Calculated density, volume per atom and band gap for a set of crystals of space group R-3m that contain boron

We report density, volume per atom and band gap of 10 crystals of space group R-3m that contain boron, all computed with LDA using CP2K.

```
crystal    density (g/cm³)  volume per atom (Å³)  band gap (eV)
TiAl2B6                3.8                  8.18           0.00
Ti2AlB6                4.3                  8.14           0.00
In4BSb4As              7.3                 23.60           0.00
B                      2.6                  6.98           1.44
B6P                    2.7                  8.47           2.45
B6O                    2.7                  7.10           2.03
B6As                   3.7                  8.94           2.69
B4PN3                  2.2                 10.83           2.36
B2PN                   3.7                  7.48           0.00
SnB3                   5.5                 11.49           0.00
```

Band gap and density tend to move in opposite directions across the table. B6As and B run against this trend. The band gap of B6As is larger (2.69 eV against 1.44 eV), but its density is higher (3.7 g/cm³ against 2.6 g/cm³).